# Computed volume per atom and formation energy, crystals of space group P4/mmm

I ran PBEsol calculations in GPAW for 16 crystals of space group P4/mmm and collected their volume per atom and formation energy in the table below. The mean atomic mass needs no calculation beyond the formula itself.

```
crystal      volume per atom (Å³)  formation energy (eV/atom)  mean atomic mass (u)
Cs2LiGaI6                   38.37                       -1.19                110.39
Cs2AuBiBr6                  35.79                       -1.13                115.12
SnPbSeS                     25.97                       -0.49                109.24
CsCd4AsN2                   21.73                        0.31                 85.69
CoPtSn4                     20.62                       -0.31                121.48
Sc6InB2Sb                   19.51                       -0.59                 52.79
Zr2NiPt                     17.03                       -0.64                109.06
Li3Ag2                      15.85                       -0.15                 47.31
Sr2HfPbO6                   14.42                       -2.53                 65.69
SrHf2SnO6                   13.92                       -2.90                 65.93
NiAg                        13.45                        0.28                 83.28
NbCoRu2                     13.41                       -0.15                 88.49
Co2NiRuSi8                  13.25                       -0.48                 41.86
V13Co3                      12.33                       -0.12                 52.44
Ga2FeCo                     11.71                       -0.23                 63.56
Sr4Fe3MoO12                 11.50                       -2.23                 40.30
```

The volume per atom ranges from 11.50 Å³ for Sr4Fe3MoO12 to 38.37 Å³ for Cs2LiGaI6. As a rule in this table, a higher mean atomic mass goes together with a larger volume per atom. One pair that does not fit is NbCoRu2 (mean atomic mass 88.49 u, volume per atom 13.41 Å³) and Sc6InB2Sb (mean atomic mass 52.79 u, volume per atom 19.51 Å³). The mean atomic mass of NbCoRu2 is higher, and still its volume per atom is smaller. The mean atomic mass is almost equal for Cs2LiGaI6 and SnPbSeS, 110.39 u against 109.24 u, yet the volume per atom differs clearly, 38.37 Å³ against 25.97 Å³.